### Maximum atomic spin moments for crystals of space group P2/m

This table holds calculated maximum atomic spin moments for 12 crystals of space group P2/m. The method was LDA, and the program was GPAW. Before these calculations, the geometries were relaxed with PBE+D3(BJ). Mean atomic mass comes from the formula, not from the calculations.

```
crystal     mean atomic mass (u)  max. spin moment of an atom (μB)
VPtS4                         62                             1.008
VBiS4                         65                             0.003
VAlSe4                        66                             0.001
VPt3S8                        74                             1.115
VPtSe4                        94                             1.174
VSbTe2Se2                     98                             0.834
VGaTe4                       105                             0.565
VPt3Se8                      106                             1.344
ZrHfV2Te8                    116                             1.178
VPtTe4                       126                             1.417
ZrHfTaVTe8                   127                             1.314
VPt3Te8                      138                             1.676
```

In most cases, where the maximum atomic spin moment is larger, the mean atomic mass is higher. Compare VPt3S8 and VGaTe4. VPt3S8 has the larger maximum atomic spin moment, 1.115 μB against 0.565 μB. Its mean atomic mass, 74 u, is still lower than the 105 u of VGaTe4. Only one element is swapped, moving down its group. The maximum atomic spin moment goes up step by step: VPt3S8 1.115 μB, VPt3Se8 1.344 μB, VPt3Te8 1.676 μB.